Crystals of three elements: calculated band gap, effective hole mass and effective electron mass

Each row of the table below is one of 11 crystals of three elements. The columns give the band gap, effective hole mass and effective electron mass, which we calculated with PBE in VASP 6.6.1.

| crystal | band gap (eV) | hole mass (mₑ) | electron mass (mₑ) |
|---|---|---|---|
| GaInN2 (Pmn2_1) | 0.312 | 0.14 | 0.054 |
| Zn3CdTe4 (R3m) | 0.743 | 0.19 | 0.068 |
| Mg3Zn5Te8 (Cm) | 1.374 | 0.30 | 0.118 |
| AlInS3 (R32) | 1.288 | 0.69 | 0.126 |
| YGaN2 (P-4m2) | 0.390 | 1.46 | 0.215 |
| CdBi2S4 (I-42d) | 1.053 | 0.72 | 0.230 |
| Al5As4P (R3m) | 1.431 | 0.26 | 0.330 |
| Rb2Sn2O3 (R-3m) | 1.227 | 0.25 | 0.330 |
| Ca3Zn2O5 (R-3m) | 2.740 | 0.90 | 0.347 |
| K4NaCl5 (C2/m) | 5.005 | 1.75 | 0.446 |
| Si2SeS3 (C2) | 2.867 | 1.34 | 0.544 |

Next we compared the effective electron mass with the band gap. Crystals with a larger effective electron mass mostly had a larger band gap as well, though not in every case. The trend breaks for CdBi2S4 and Mg3Zn5Te8. Although the effective electron mass of CdBi2S4 is larger (0.230 mₑ, compared with 0.118 mₑ for Mg3Zn5Te8), the band gap of CdBi2S4 is smaller (1.053 eV, compared with 1.374 eV). Of all the crystals, Si2SeS3 had the largest effective electron mass (0.544 mₑ), while GaInN2 had the smallest (0.054 mₑ).